**Comparing density of states near the Fermi level, surface energy, mean nearest-neighbour distance and work function across films with (010) faces**

The following table covers 6 films with (010) faces. It shows their calculated density of states near the Fermi level, surface energy, mean nearest-neighbour distance and work function, obtained with rev-vdW-DF2 in CP2K 2026.2.

```
crystal,crystal structure,film,DOS within 0.2 eV of the Fermi level (states/eV per atom),surface energy (J/m²),mean nearest-neighbour distance (Å),work function (eV)
PdSn(010),Pnma,7.9 Å,0.5,1.14,2.71,4.5
WMo(010),Cmmm,11.1 Å,0.8,3.35,2.68,4.8
Pt2SiGe(010),Pmc2_1,6.0 Å,0.6,1.85,2.39,5.0
Hf2TaC3(010),Immm,9.1 Å,0.2,2.05,2.21,3.8
HfTiN2(010),Pmmn,8.8 Å,0.4,1.84,2.11,2.6
ZrTi2N3(010),Immm,8.8 Å,0.5,1.66,2.09,2.9
```

The largest work function in this set belongs to Pt2SiGe(010), and the smallest work function belongs to HfTiN2(010). Their values are 5.0 eV and 2.6 eV. For most crystals here, the work function and the density of states near the Fermi level change in the same direction. A larger work function usually comes with a higher density of states near the Fermi level. Pt2SiGe(010) and WMo(010) go against this tendency. Pt2SiGe(010) has the larger work function of the two (5.0 eV and 4.8 eV), but its density of states near the Fermi level of 0.6 states/eV per atom is lower than that of WMo(010), which is 0.8 states/eV per atom.